### Data on maximum zone-centre phonon frequency without LO shift, Young's modulus, mean nearest-neighbour distance and elastic constant C11 for crystals of space group I4/mmm

For each of 10 crystals of space group I4/mmm, the table gives maximum zone-centre phonon frequency without LO shift, Young's modulus, mean nearest-neighbour distance and elastic constant C11. The values come from calculations with PET-MAD-S 1.6, carried out in UPET.

| crystal | max. phonon at Γ, no LO shift (cm⁻¹) | Young's modulus (GPa) | mean nearest-neighbour distance (Å) | C11 (GPa) |
|---|---|---|---|---|
| SrLaBi | 118 | 53.52 | 3.449 | 53 |
| ZnPb2Te3 | 158 | 41.34 | 2.900 | 54 |
| Pb5Te4S | 178 | 52.09 | 3.141 | 67 |
| TaPd8 | 203 | 164.09 | 2.723 | 271 |
| Zn3Te2S | 296 | 65.43 | 2.572 | 99 |
| Hf2Ta3C5 | 608 | 379.75 | 2.238 | 444 |
| Y2Sc3N5 | 638 | 324.84 | 2.260 | 347 |
| Hf2NbMo2C5 | 648 | 344.48 | 2.210 | 428 |
| HfTi2C3 | 661 | 413.89 | 2.161 | 454 |
| Ta2V3CN4 | 756 | 364.59 | 2.059 | 455 |

Where the mean nearest-neighbour distance is larger, the maximum zone-centre phonon frequency without LO shift is mostly lower. The tendency does not hold in every case. Compare Pb5Te4S and ZnPb2Te3: the former has the larger mean nearest-neighbour distance (3.141 Å against 2.900 Å), but its maximum zone-centre phonon frequency without LO shift is higher (178 cm⁻¹ against 158 cm⁻¹).

The highest maximum zone-centre phonon frequency without LO shift in the table belongs to Ta2V3CN4 (756 cm⁻¹), the lowest maximum zone-centre phonon frequency without LO shift to SrLaBi (118 cm⁻¹). Mean maximum zone-centre phonon frequency without LO shift: 668 cm⁻¹ for the 4 crystals that contain carbon, 265 cm⁻¹ for the rest.